The table lists the basal-plane Drude plasma energy, elastic constant C13 and Fermi velocity of 6 crystals that contain silicon, calculated with PBEsol in the unnamed code. Mean atomic mass is determined by the formula and was not calculated.

```
crystal	structure	basal-plane Drude plasma energy (eV)	C13 (GPa)	mean atomic mass (u)	mean Fermi velocity (×10⁵ m/s)
TiVSi2	P4/mmm	3.385	46.20	38.7	2.8
PdSiGe	I-4m2	7.066	90.10	69.0	7.4
ZrNbSi	P3m1	4.841	103.73	70.7	4.4
HfWSi	I4mm	3.717	129.78	130.1	4.2
NbVSi	P3m1	5.230	152.98	57.3	4.2
NbWSiC	P3m1	3.769	186.74	79.2	3.0
```

Of all entries, PdSiGe has the highest Fermi velocity, at 7.4 ×10⁵ m/s. TiVSi2 has the lowest, at 2.8 ×10⁵ m/s. The basal-plane Drude plasma energy and the Fermi velocity broadly increase together across the table. An exception is NbVSi. With a higher basal-plane Drude plasma energy than ZrNbSi (5.230 eV and 4.841 eV), it has the lower Fermi velocity (4.2 ×10⁵ m/s and 4.4 ×10⁵ m/s).